# Computed values of band gaps for crystals that contain aluminium

Calculations with AM05 in ABINIT 10.8.3 were carried out for 8 crystals that contain aluminium, and the resulting band gaps are tabulated below. All structures used here had been relaxed beforehand, with PBEsol. The mean atomic mass is not a result of the calculations but follows directly from the chemical formula.

```
crystal        structure  mean atomic mass (u)  band gap (eV)
Al3NO3              R-3m                  20.4          4.160
MgZnAl3GaO8          R3m                  26.3          3.982
Al2GaP3             P3m1                  36.1          1.494
Al2GaAs3            P3m1                  58.1          1.097
LaAl2        cubic Laves                  64.3          0.000
InAlSb2              R3m                  96.3          0.435
Al2O3               R-3c                  20.4          6.099
Al6AsP5             P3m1                  32.6          1.217
```

The band gap and the mean atomic mass are seen to move in opposite directions in most cases, so that crystals with a larger band gap tend to show a lower mean atomic mass. If Al2GaP3 is compared with Al6AsP5, the tendency is seen to be reversed. The band gap of Al2GaP3 (1.494 eV) is larger than that of Al6AsP5 (1.217 eV), whereas its mean atomic mass (36.1 u) is higher than that of Al6AsP5 (32.6 u). A mean band gap of 4.747 eV is obtained for the 3 crystals that contain oxygen, and one of 0.849 eV for the rest. The band gap ranges from 0.000 eV for LaAl2 to 6.099 eV for Al2O3.